Point defects in crystals that contain oxygen: distance to the site's neighbours and change in volume per atom

The table lists the distance to the site's neighbours and change in volume per atom of 11 point defects in crystals that contain oxygen, as calculated with PET-OMat-S in UPET 0.3.1.

```
crystal	crystal structure	defect	mean distance to neighbours (Å)	change in volume (%)
Cu2O	Pn-3m	12.5% Be	1.554	-7.4
MgZnCd2O4	P3m1	Al-doped, cell of 32 atoms	1.814	-2.9
ZrHfGe2O8	I-4	Si-doped, cell of 24 atoms	1.682	-1.5
AlInO3	R3c	Ge-doped, cell of 40 atoms	1.955	0.6
BaTiO3	R3m	Sn-doped, cell of 35 atoms	2.078	0.8
Mg2SnO4	Imma	In-doped, cell of 28 atoms	2.188	1.0
TiO2	C2/m	12.5% N	1.871	1.4
MnGeO3	R-3	Au-doped, cell of 40 atoms	2.467	1.6
Ba3In2O6	I4/mmm	16.7% F	2.400	1.8
Ba2ZrHfO6	P4/mmm	8.33% Cl	2.539	5.1
AlCuO2	R-3m	Cd-doped, cell of 28 atoms	2.227	5.9
```

Where the distance to the site's neighbours is larger, the change in volume per atom is, as a rule, larger too. An exception is formed by Sn-doped BaTiO3 and TiO2 with 12.5% N: the distance to the site's neighbours of Sn-doped BaTiO3 (2.078 Å) is larger than that of TiO2 with 12.5% N (1.871 Å), yet its change in volume per atom (0.8 %) is smaller than that of TiO2 with 12.5% N (1.4 %). Of all entries, the change in volume per atom is largest for Cd-doped AlCuO2 (5.9 %) and smallest for Cu2O with 12.5% Be (−7.4 %).